# Band gap and net spin moment per atom of crystals that contain manganese

This table gathers calculated band gap and net spin moment per atom for 6 crystals that contain manganese. The calculations were done in GPAW with SCAN. The calculations start from structures that had already been relaxed with PBE. We list the mean atomic mass for reference. It is worked out from the formula, not from the calculations.

```
crystal             band gap (eV)  net moment per atom (μB)  mean atomic mass (u)
LiMnO2 (P-1)                 2.07                      0.00                 23.47
Mn2TeSe (P-6m2)              0.59                      0.00                 79.11
Mn2GaAg4Sn (R-3m)            0.00                      1.08                 91.22
MnCo4Ni3 (P-4m2)             0.00                      1.59                 58.34
Mn3Al6NiCu2 (P2/m)           0.00                      0.66                 42.71
Mn2TeS (P-6m2)               0.15                      0.00                 67.38
```

Crystals with a larger net spin moment per atom mostly have a smaller band gap.